This table holds 9 crystals that contain carbon. Each row gives the longitudinal speed of sound, c-axis product of resistivity and mean free path and basal-plane Drude plasma energy, calculated with PBEsol in VASP 6.6.1.

```
crystal           longitudinal speed of sound (km/s)  c-axis product of resistivity and mean free path (×10⁻¹⁶ Ω m²)  basal-plane Drude plasma energy (eV)
WMoC (P3m1)                                     6.38                                                            6.19                                   6.2
NbC (WC type)                                   7.47                                                            8.03                                   5.6
Hf2TaC3 (I4/mmm)                                6.54                                                           12.18                                   5.5
Ti3C2N (P-3m1)                                 10.36                                                           16.77                                   5.4
HfTiAsC (P4/mmm)                                5.95                                                           10.03                                   4.6
Ti2VC3 (I4/mmm)                                10.21                                                           11.35                                   4.3
ZrHfAsC (P3m1)                                  4.98                                                           30.19                                   4.0
Si5C (P3m1)                                     8.36                                                           91.79                                   2.2
HfWC (P3m1)                                     5.18                                                           47.08                                   1.6
```

In this table the basal-plane Drude plasma energy and the longitudinal speed of sound show no clear relation. Ti3C2N has the highest longitudinal speed of sound in the table, at 10.36 km/s. ZrHfAsC has the lowest, at 4.98 km/s.